**Results for films with (11-20) faces: mean nearest-neighbour distance and ionisation energy**

This table gives the mean nearest-neighbour distance and ionisation energy of 18 films with (11-20) faces. All values were calculated with PBEsol using the unnamed code.

| crystal | crystal structure | film | mean nearest-neighbour distance (Å) | ionisation energy (eV) |
|---|---|---|---|---|
| CsCd4P3(11-20) | R-3m | 10.9 Å | 2.685 | 4.0 |
| MgZnHgTe3(11-20) | P3m1 | 6.7 Å | 2.674 | 5.2 |
| ZnCdTe2(11-20) | P3m1 | 6.6 Å | 2.634 | 5.5 |
| Al4GaSb5(11-20) | R3m | 4.3 Å | 2.613 | 5.1 |
| Hg2TeSe(11-20) | P3m1 | 4.5 Å | 2.603 | 5.3 |
| AgBr(11-20) | wurtzite | 13.1 Å | 2.602 | 6.1 |
| In4AsP3(11-20) | P3m1 | 4.2 Å | 2.496 | 5.5 |
| Zn4CdTeSe4(11-20) | R3m | 6.1 Å | 2.444 | 5.6 |
| Al2SbP(11-20) | P3m1 | 18.4 Å | 2.431 | 4.7 |
| Zn2Cd2TeS3(11-20) | P3m1 | 6.1 Å | 2.376 | 5.6 |
| AlAgS2(11-20) | P3m1 | 12.2 Å | 2.336 | 5.8 |
| AsP(11-20) | – | 9 Å, As at the surface | 2.304 | 5.0 |
| Zn5Se2S3(11-20) | R3m | 3.9 Å | 2.263 | 6.0 |
| Al2TeC(11-20) | R3m | 9.0 Å | 2.100 | 4.5 |
| Y3AlN4(11-20) | R-3m | 6.7 Å | 2.087 | 3.0 |
| ScGaO3(11-20) | R3c | 5.2 Å | 1.927 | 6.6 |
| TiO2(11-20) | P6_222 | 12.4 Å | 1.813 | 7.3 |
| CdCN2(11-20) | R-3m | 8.8 Å | 1.488 | 5.0 |

In this table I see no clear relation between the mean nearest-neighbour distance and the ionisation energy. Of the crystals in the table, TiO2(11-20) has the highest ionisation energy (7.3 eV) and Y3AlN4(11-20) the lowest (3.0 eV).